## Computed defect formation energy, outward shift of the neighbours and gap between filled and empty levels for point defects in crystals that contain strontium

For 8 point defects in crystals that contain strontium, the defect formation energy, outward shift of the neighbours and gap between filled and empty levels were calculated with r2SCAN, using GPAW 26.7.0. The results are given in the following table.

| crystal | crystal structure | defect | defect formation energy (eV) | mean outward shift of neighbours (Å) | gap between filled and empty levels (eV) |
|---|---|---|---|---|---|
| SrCl2 | fluorite | Sr vacancy, cell of 23 atoms | 11.05 | 0.073 | 0.0 |
| SrSi2 | P4_132 | Sr vacancy, cell of 23 atoms | 2.81 | 0.054 | 0.0 |
| Sr3AsBr3 | Pm-3m | Br-on-As antisite, cell of 28 atoms | 1.44 | 0.158 | 0.0 |
| SrAgAs | P6_3/mmc | As-on-Ag antisite, cell of 24 atoms | 0.75 | 0.114 | 0.3 |
| SrHBr | P4/nmm | Br vacancy, cell of 23 atoms | 4.40 | 0.000 | 0.6 |
| BaSrCd4As4 | P-3m1 | Ba-on-Cd antisite (site 1 of 2), cell of 30 atoms | −0.17 | 0.240 | 0.7 |
| BaSr3F8 | Pm-3m | F vacancy, cell of 23 atoms | 6.83 | 0.007 | 0.8 |
| CsSrCl3 | Cmcm | Cl vacancy (5-fold site), cell of 29 atoms | 4.91 | −0.028 | 0.9 |

Of the crystals in the table, the Ba-on-Cd antisite in BaSrCd4As4 had the largest outward shift of the neighbours, at 0.240 Å, and the Cl vacancy in CsSrCl3 the smallest, at −0.028 Å. The outward shift of the neighbours and the defect formation energy tended to move in opposite directions: where the outward shift of the neighbours was larger, the defect formation energy was usually lower. An exception to this tendency was the Sr vacancy in SrCl2: its outward shift of the neighbours was larger than that of the Br vacancy in SrHBr (0.073 Å against 0.000 Å), yet its defect formation energy was higher (11.05 eV against 4.40 eV). The 3 crystals that contain arsenic had a mean outward shift of the neighbours of 0.171 Å, against 0.021 Å for the others.

Only neutral defects were considered, and the pure elements served as the reservoir for exchanged atoms.